Table of density and volume per atom for crystals that contain germanium

For 8 crystals that contain germanium, the table gives the density and volume per atom as calculated with PBEsol. The calculations were run in VASP. The mean atomic mass follows from the formula of each crystal, so it is known before any calculation is run.

```
crystal             density (g/cm³)  mean atomic mass (u)  volume per atom (Å³)
CdAg2GeS4 (Pmn2_1)            4.934                 66.13                 22.26
CaCu2GeTe4 (I-4)              5.200                 93.77                 29.94
Si3GeO8 (P2/m)                4.782                 23.74                  8.24
SiGe6O8 (F-43m)               4.138                 39.46                 15.84
Ge2Sb2Te5 (Cm)                6.333                114.09                 29.91
ZrSi4Ge5 (I-4m2)              4.174                 56.67                 22.55
MnFe2CoGe2 (P3m1)             9.075                 61.80                 11.31
BaMgGe (P4/nmm)               4.677                 78.09                 27.72
```

Of the crystals in the table, CaCu2GeTe4 has the largest volume per atom, at 29.94 Å³, and Si3GeO8 has the smallest, at 8.24 Å³. Across most of the table, the crystals with a larger volume per atom are also the ones with a higher mean atomic mass. Ge2Sb2Te5 and CaCu2GeTe4 are one counterexample. The volume per atom of CaCu2GeTe4 (29.94 Å³) is larger than that of Ge2Sb2Te5 (29.91 Å³), but the mean atomic mass of CaCu2GeTe4 (93.77 u) is lower than that of Ge2Sb2Te5 (114.09 u).